Computed surface energy and mean nearest-neighbour distance of selected films that contain gallium

The surface energy and mean nearest-neighbour distance of 13 films that contain gallium were computed with UPET, using PET-OMat-S, and are shown in the following table.

| crystal | crystal structure | film | surface energy (J/m²) | mean nearest-neighbour distance (Å) |
|---|---|---|---|---|
| AlGa2InP4(010) | Cm | 7.8 Å | 0.62 | 2.374 |
| GaFe3(0001) | P6_3/mmc | 6.2 Å | 1.82 | 2.530 |
| Ga3Sb2As(11-20) | P3m1 | 4.2 Å | 0.37 | 2.541 |
| Ga3SbAsP(11-20) | P3m1 | 8.1 Å | 0.46 | 2.456 |
| AlGaInP3(010) | Cm | 8.0 Å | 0.71 | 2.391 |
| Ga2AsP(11-20) | R3m | 3.9 Å | 0.49 | 2.353 |
| AlGa4As5(100) | Imm2 | 6.0 Å | 0.62 | 2.474 |
| BaGa2As2(010) | P2_1/c | 5.1 Å | 0.52 | 2.588 |
| GaFe2N3(010) | Imm2 | 14.2 Å | 1.52 | 1.821 |
| Ga3AsP2(11-20) | P3m1 | 5.8 Å | 0.69 | 2.382 |
| TiGa(110) | P4/mmm | 3.9 Å | 1.34 | 2.768 |
| CaGa3Si(100) | I4mm | 4.5 Å | 0.53 | 2.695 |
| Al3Ga2AsP4(11-20) | R3m | 5.9 Å | 0.82 | 2.366 |

The surface energy ranges from 0.37 J/m² for Ga3Sb2As(11-20) to 1.82 J/m² for GaFe3(0001). In this table, the mean nearest-neighbour distance and the surface energy show no clear relation. The 7 crystals that contain arsenic have a mean surface energy of 0.57 J/m². For the others, the mean is 1.09 J/m². Two crystals of nearly equal mean nearest-neighbour distance, GaFe3(0001) at 2.530 Å and Ga3Sb2As(11-20) at 2.541 Å, have a clearly different surface energy, namely 1.82 J/m² and 0.37 J/m².